Work function and density of states near the Fermi level for a set of films that contain tantalum

The table lists the work function and density of states near the Fermi level of 12 films that contain tantalum, calculated with PBEsol in GPAW.

```
crystal           crystal structure                     film  work function (eV)  DOS within 0.2 eV of the Fermi level (states/eV per atom)
Ti4Ta2Ni3(111)                    –  10 Å, Ta at the surface                3.51                                                      1.867
TiTaSi4(110)                   F222                    6.2 Å                4.28                                                      0.664
Ti3TaAl6Ni2(100)               P2/m                    6.7 Å                4.78                                                      0.810
Ta2Mo(110)                        –  14 Å, Mo at the surface                4.52                                                      1.177
Zr3TaZnPt(100)                    –  11 Å, Ta at the surface                3.76                                                      1.234
Zr3Ta(10-10)                      –  11 Å, Ta at the surface                4.14                                                      1.550
Ta2GeTe(010)                   Imm2                    5.4 Å                4.37                                                      0.745
TaWN2(11-20)                   P3m1                    9.1 Å                4.25                                                      0.425
HfTa2Si4Ge2(001)               C222                    6.7 Å                4.35                                                      0.870
TiTaNbC3(010)                  Imm2                    8.8 Å                3.75                                                      0.243
Ti2TaMo3(010)                  Cmmm                    6.9 Å                4.74                                                      1.164
HfTaSi2(11-20)                 R-3m                    7.3 Å                4.49                                                      0.539
```

At 4.78 eV, the work function of Ti3TaAl6Ni2(100) is the largest in the table. At 3.51 eV, that of Ti4Ta2Ni3(111) is the smallest. In this table, work function and density of states near the Fermi level show no clear relation. Zr3TaZnPt(100) and TiTaNbC3(010) have nearly the same work function, 3.76 eV and 3.75 eV, but clearly different densities of states near the Fermi level, 1.234 states/eV per atom and 0.243 states/eV per atom.